## Computed formation energy and volume per atom for crystals that contain scandium

This table holds formation energy and volume per atom for 9 crystals that contain scandium. The calculations used PBEsol as implemented in Quantum ESPRESSO 7.5.

<table>
<tr><th>crystal</th><th>structure</th><th>formation energy (eV/atom)</th><th>volume per atom (Å³)</th></tr>
<tr><td>Mg4Sc</td><td>I4/m</td><td>0.03</td><td>22.6</td></tr>
<tr><td>Sc2Fe</td><td>I4/mcm</td><td>−0.06</td><td>17.8</td></tr>
<tr><td>ScZnCdCuS4</td><td>I-4</td><td>−0.94</td><td>21.0</td></tr>
<tr><td>LaScInN3</td><td>Imm2</td><td>−1.02</td><td>14.5</td></tr>
<tr><td>ScTaP2</td><td>P6_3/mmc</td><td>−1.16</td><td>16.6</td></tr>
<tr><td>Sc5In2N7</td><td>C2/m</td><td>−1.43</td><td>11.5</td></tr>
<tr><td>Sc4CN3</td><td>Pm-3m</td><td>−1.61</td><td>11.4</td></tr>
<tr><td>Sc2PdSO3</td><td>P-6m2</td><td>−2.05</td><td>14.3</td></tr>
<tr><td>La2YSc3O9</td><td>P3m1</td><td>−3.43</td><td>12.9</td></tr>
</table>

Of all crystals here, Mg4Sc has the highest formation energy (0.03 eV/atom) and La2YSc3O9 the lowest formation energy (−3.43 eV/atom). A larger volume per atom tends to go with a higher formation energy. Sc2PdSO3 and Sc5In2N7 break the trend. With 14.3 Å³, the volume per atom of Sc2PdSO3 is larger than the 11.5 Å³ of Sc5In2N7. The formation energy of Sc2PdSO3 is lower, though: −2.05 eV/atom against −1.43 eV/atom. A further case is La2YSc3O9 against Sc4CN3. With 12.9 Å³, La2YSc3O9's volume per atom is larger than the 11.4 Å³ of Sc4CN3. Even so, La2YSc3O9's formation energy of −3.43 eV/atom is lower than the −1.61 eV/atom of Sc4CN3.